Values of mean nearest-neighbour distance, work function and surface energy are given for 8 films that contain phosphorus. They were obtained from r2SCAN calculations run in VASP 6.6.1.

| crystal | crystal structure | film | mean nearest-neighbour distance (Å) | work function (eV) | surface energy (J/m²) |
|---|---|---|---|---|---|
| ZrNiP2(100) | P4/nmm | 3.6 Å | 2.2886 | 4.49 | 1.49 |
| TaP(110) | I4_1md | 4.7 Å | 2.4832 | 4.61 | 2.12 |
| CrP2(100) | C2/m | 3.5 Å | 2.2726 | 4.77 | 1.37 |
| TaNbAsP(010) | Cm | 8.4 Å | 2.4905 | 4.59 | 2.60 |
| CuP2(001) | P2_1/c | 10.3 Å | 2.2037 | 5.35 | 1.36 |
| GaP(0001) | R-3m | 19.1 Å | 2.3016 | 4.79 | 1.74 |
| GaBP2(11-20) | R3m | 5.3 Å | 2.0343 | 5.37 | 0.93 |
| ZrCuSiP(100) | P4/nmm | 7.1 Å | 2.4180 | 4.71 | 1.90 |

Crystals with a larger work function tend to have a smaller mean nearest-neighbour distance. The trend does not hold for TaP(110) relative to ZrNiP2(100): work function 4.61 eV against 4.49 eV, mean nearest-neighbour distance 2.4832 Å against 2.2886 Å. The crystal with the larger work function thus has the larger mean nearest-neighbour distance.